**Reading a table of crystals of space group P4/mmm: mean nearest-neighbour distance and density**

Consider the following 19 crystals of space group P4/mmm. Their mean nearest-neighbour distance and density were calculated using MACE at the MACE-MPA-0 level, and the results are given in the table. The mean atomic mass listed here is fixed by the formula and is not part of the computed data. Whether all of these crystals can actually be made is not something these calculations reveal, and some have so far existed only on paper.

\begin{tabular}{lrrr}
\hline
crystal & mean nearest-neighbour distance (Å) & mean atomic mass (u) & density (g/cm³) \\
\hline
Ca2TeSe & 3.0102 & 72 & 4.000 \\
NaBiSe2 & 2.9182 & 97 & 6.110 \\
Al6AgAu & 2.8517 & 58 & 5.888 \\
Hf2VRh & 2.8418 & 128 & 11.981 \\
InPd2Sn & 2.8382 & 112 & 9.696 \\
Sc2CoPb & 2.8270 & 89 & 7.472 \\
ZrZn4Bi2As2 & 2.7316 & 102 & 7.221 \\
Al5PtW2 & 2.7117 & 87 & 9.588 \\
CuPt3 & 2.6970 & 162 & 18.241 \\
TiAlCu2 & 2.6012 & 50 & 6.129 \\
Al2NiRh & 2.5359 & 54 & 6.989 \\
Co2Pd & 2.5173 & 75 & 7.646 \\
CaCuS2 & 2.4870 & 42 & 3.431 \\
EuBi2ClO4 & 2.4300 & 84 & 7.792 \\
In2CO & 2.3123 & 64 & 7.810 \\
TiTa2VC4 & 2.1791 & 64 & 10.144 \\
MgZn3O4 & 2.1486 & 36 & 5.861 \\
Sr2VInO6 & 2.1217 & 44 & 5.441 \\
Pb2BiPO6 & 2.0910 & 75 & 8.587 \\
\hline
\end{tabular}

As a general tendency, where the density is higher, the mean atomic mass is higher too. Compare TiTa2VC4 with ZrZn4Bi2As2. The density of TiTa2VC4 is higher (10.144 g/cm³ against 7.221 g/cm³), while its mean atomic mass is lower (64 u against 102 u). Heavier atoms alone do not make ZrZn4Bi2As2 denser than TiTa2VC4. Its atoms occupy 23.5 Å³ each, compared with 10.4 Å³ in TiTa2VC4, and since density is mean atomic mass over volume per atom, this larger volume is the whole reason for its lower density. Likewise, In2CO has a higher density than NaBiSe2 (7.810 g/cm³ and 6.110 g/cm³ respectively), while its mean atomic mass is lower (64 u and 97 u). Even with its heavier atoms, NaBiSe2 is less dense than In2CO. This is explained entirely by the volume per atom, 26.5 Å³ for NaBiSe2 compared with 13.7 Å³ for In2CO, because density equals mean atomic mass over volume per atom. Looking down the density column, the values run from 3.431 g/cm³ for CaCuS2 up to 18.241 g/cm³ for CuPt3.